Computed values of bulk modulus, Young's modulus and density for crystals that contain gallium

The table below lists the bulk modulus, Young's modulus and density of 17 crystals that contain gallium, as I calculated them with PET-MAD-S 1.6 in UPET. The column with the mean atomic mass is taken from the formula, not from the calculations.

\begin{tabular}{lrrrrr}
\hline
crystal & structure & bulk modulus (GPa) & mean atomic mass (u) & Young's modulus (GPa) & density (g/cm³) \\
\hline
Ga3In4As7 & C2 & 58 & 85.21 & 80 & 5.46 \\
Ti2AlGa & Pmmm & 111 & 48.11 & 170 & 5.07 \\
V2GaC & R-3m & 149 & 45.90 & 252 & 6.42 \\
Al2GaInSb4 & R3m & 48 & 90.69 & 63 & 4.91 \\
Al2Ga2P3N & Cm & 99 & 37.54 & 154 & 3.56 \\
Al3Ga2InP2N4 & Cm & 133 & 37.77 & 181 & 4.37 \\
AlGaBN3 & P3m1 & 230 & 24.92 & 265 & 4.48 \\
Ga3In5N8 & Cmm2 & 155 & 55.96 & 184 & 6.69 \\
Ga2InBi2P & P3m1 & 44 & 117.20 & 56 & 6.50 \\
Al3Ga4As4P3 & R3m & 71 & 53.75 & 107 & 4.10 \\
Al2GaIn2N5 & R3m & 172 & 42.34 & 216 & 5.57 \\
Y4GaSb & R-3m & 54 & 91.18 & 43 & 5.03 \\
GaCuS2 & P3m1 & 75 & 49.35 & 82 & 4.35 \\
AlGaHgSe4 & I-4 & 37 & 87.60 & 53 & 5.55 \\
AlGa3Bi3P & Cm & 47 & 111.76 & 70 & 6.42 \\
Al2Ga2InP5 & R3m & 76 & 46.31 & 110 & 3.59 \\
AlGa6InAs8 & I-42m & 62 & 72.47 & 95 & 5.12 \\
\hline
\end{tabular}

The bulk modulus of AlGaBN3, 230 GPa, is the highest in the table, and that of AlGaHgSe4, 37 GPa, is the lowest. In most pairs of crystals, the one with the higher Young's modulus also has the higher bulk modulus. One deviation concerns Ga2InBi2P and Y4GaSb: with 56 GPa against 43 GPa, Ga2InBi2P has the higher Young's modulus, yet its bulk modulus, 44 GPa, is lower than the 54 GPa of Y4GaSb.